All values below are calculated results, not measurements: volume per atom and density of 9 crystals that contain cadmium, obtained with PBEsol using VASP 6.6.1.

| crystal | structure | volume per atom (Å³) | density (g/cm³) |
|---|---|---|---|
| GdCd | CsCl type | 25.6 | 8.73 |
| SrCd3 | Fm-3m | 24.5 | 7.20 |
| CdO2 | Pnnm | 13.2 | 6.07 |
| CdSe | I-4m2 | 28.3 | 5.61 |
| MgCd | P4/mmm | 20.6 | 5.50 |
| CdSiSb2 | P-4m2 | 30.1 | 5.30 |
| Be3CdSe4 | P-43m | 19.1 | 4.96 |
| In2CdS4 | spinel | 22.9 | 4.88 |
| CdS | wurtzite | 24.9 | 4.83 |

Sorted by density, the volume per atom values are scattered without a clear pattern. The density follows from two numbers: the mean atomic mass and the volume per atom. Their ratio, in u per Å³, times 1.6605 gives g/cm³. Of all entries, GdCd has the highest density, at 8.73 g/cm³. CdS has the lowest, at 4.83 g/cm³.